Computed density of states near the Fermi level and work function for single layers that contain selenium

Calculated values of the density of states near the Fermi level and work function are reported here for 11 single layers that contain selenium. All calculations used r2SCAN+rVV10 as implemented in VASP.

```json
[
  {"crystal": "ReTeSe", "DOS within 0.2 eV of the Fermi level (states/eV per atom)": 0.7, "work function (eV)": 4.5},
  {"crystal": "ZrMoTe2Se2", "DOS within 0.2 eV of the Fermi level (states/eV per atom)": 0.5, "work function (eV)": 5.0},
  {"crystal": "Ti2TaSe6", "DOS within 0.2 eV of the Fermi level (states/eV per atom)": 0.4, "work function (eV)": 5.1},
  {"crystal": "PtSe", "DOS within 0.2 eV of the Fermi level (states/eV per atom)": 0.6, "work function (eV)": 5.2},
  {"crystal": "TaTeSe", "DOS within 0.2 eV of the Fermi level (states/eV per atom)": 0.8, "work function (eV)": 5.2},
  {"crystal": "GeTeSe", "DOS within 0.2 eV of the Fermi level (states/eV per atom)": 0.5, "work function (eV)": 5.3},
  {"crystal": "TaSe2", "DOS within 0.2 eV of the Fermi level (states/eV per atom)": 0.8, "work function (eV)": 5.6},
  {"crystal": "TaMoSe4", "DOS within 0.2 eV of the Fermi level (states/eV per atom)": 0.5, "work function (eV)": 5.6},
  {"crystal": "Ti2MoSn2Se10", "DOS within 0.2 eV of the Fermi level (states/eV per atom)": 0.4, "work function (eV)": 5.7},
  {"crystal": "NbSe2", "DOS within 0.2 eV of the Fermi level (states/eV per atom)": 0.9, "work function (eV)": 5.7},
  {"crystal": "MoSnSe2S2", "DOS within 0.2 eV of the Fermi level (states/eV per atom)": 0.3, "work function (eV)": 6.0}
]
```

Within this set, the density of states near the Fermi level shows no consistent dependence on the work function.